We calculated the minimum direct gaps of 18 crystals that contain germanium. The method was HSE06, and the program was VASP 6.6.1. The results are in the table. The geometries came from an earlier relaxation with r2SCAN+rVV10. Unlike the other columns, the mean atomic mass was not computed. It was derived from the formula.

```json
[
  {"crystal": "GeH4 (C2/c)", "minimum direct gap (eV)": 2.12, "mean atomic mass (u)": 15.3},
  {"crystal": "GeH4 (P2_12_12_1)", "minimum direct gap (eV)": 7.21, "mean atomic mass (u)": 15.3},
  {"crystal": "GeSiC2 (R3m)", "minimum direct gap (eV)": 2.95, "mean atomic mass (u)": 31.2},
  {"crystal": "GeSiC2 (P-6m2)", "minimum direct gap (eV)": 2.45, "mean atomic mass (u)": 31.2},
  {"crystal": "Ca2GeSnF8 (P4mm)", "minimum direct gap (eV)": 4.80, "mean atomic mass (u)": 35.3},
  {"crystal": "SiGe4C3 (Pmm2)", "minimum direct gap (eV)": 1.21, "mean atomic mass (u)": 44.3},
  {"crystal": "In2Ge2O5 (P-3m1)", "minimum direct gap (eV)": 1.20, "mean atomic mass (u)": 50.5},
  {"crystal": "GeS (Pnma)", "minimum direct gap (eV)": 1.77, "mean atomic mass (u)": 52.3},
  {"crystal": "In2Ge2S5 (P-3m1)", "minimum direct gap (eV)": 1.21, "mean atomic mass (u)": 59.5},
  {"crystal": "InGe2SbS5 (P3m1)", "minimum direct gap (eV)": 0.17, "mean atomic mass (u)": 60.2},
  {"crystal": "GeSn2Se3S3 (Cm)", "minimum direct gap (eV)": 1.36, "mean atomic mass (u)": 71.5},
  {"crystal": "Ge4TeSe3 (P2_1/m)", "minimum direct gap (eV)": 1.17, "mean atomic mass (u)": 81.9},
  {"crystal": "GeSnSe4 (P-3m1)", "minimum direct gap (eV)": 1.04, "mean atomic mass (u)": 84.5},
  {"crystal": "GeAs4Te6S (P-3m1)", "minimum direct gap (eV)": 0.59, "mean atomic mass (u)": 97.5},
  {"crystal": "GeSb4Te6S (P-3m1)", "minimum direct gap (eV)": 0.49, "mean atomic mass (u)": 113.1},
  {"crystal": "Ge2Sb4Te7Se (Pm)", "minimum direct gap (eV)": 0.39, "mean atomic mass (u)": 114.6},
  {"crystal": "GeBi4Te6S (P-3m1)", "minimum direct gap (eV)": 0.77, "mean atomic mass (u)": 142.2},
  {"crystal": "GeBi2Te4 (R-3m)", "minimum direct gap (eV)": 1.02, "mean atomic mass (u)": 143.0}
]
```

We saw a tendency in the table. Where the minimum direct gap was larger, the mean atomic mass was mostly lower. The tendency failed for GeBi2Te4 and InGe2SbS5. GeBi2Te4 had a larger minimum direct gap (1.02 eV against 0.17 eV). But its mean atomic mass of 143.0 u was higher than the 60.2 u of InGe2SbS5.

Consider GeAs4Te6S 0.59 eV, GeSb4Te6S 0.49 eV, GeBi4Te6S 0.77 eV. Only one element changed, moving down a group. The minimum direct gap rose at some steps and fell at others. The minimum direct gap was almost equal for GeSnSe4 (1.04 eV) and GeBi2Te4 (1.02 eV). The mean atomic mass was not: 84.5 u and 143.0 u.